# Results for sheets that contain sulfur: layer spacing, minimum direct gap and energy above the bulk

The table lists layer spacing, minimum direct gap and energy above the bulk for 9 sheets that contain sulfur, calculated with rev-vdW-DF2 in Quantum ESPRESSO.

| crystal | form | layer spacing (Å) | minimum direct gap (eV) | energy above the bulk (J/m²) |
|---|---|---|---|---|
| WS3 | 2 layers | 5.7497 | 1.0 | 0.318 |
| ZnSnSeS | 2 layers | 7.9945 | 1.5 | 0.282 |
| ZrS2 | 4 layers | 5.8301 | 1.6 | 0.343 |
| MoS2 | 4 layers | 6.1866 | 1.7 | 0.384 |
| HfS2 | 4 layers | 6.1984 | 1.0 | 0.301 |
| PdS2 | 3 layers | 3.7489 | 1.0 | 0.435 |
| GaInSeS | 2 layers | 8.1514 | 1.2 | 0.272 |
| ZrHfS4 | 2 layers | 5.8438 | 1.0 | 0.341 |
| SnBiSbS4 | 2 layers | 12.6598 | 0.6 | 0.316 |

Layer spacing and energy above the bulk tend to move in opposite directions here. Crystals with a larger layer spacing mostly show a lower energy above the bulk. The tendency does not hold for MoS2 compared with WS3. With layer spacing values of 6.1866 Å and 5.7497 Å, their energies above the bulk are 0.384 J/m² and 0.318 J/m², so the energy above the bulk of MoS2 is higher. Similar layer spacing does not imply similar energy above the bulk: MoS2 (6.1866 Å, 0.384 J/m²) and HfS2 (6.1984 Å, 0.301 J/m²) are an example.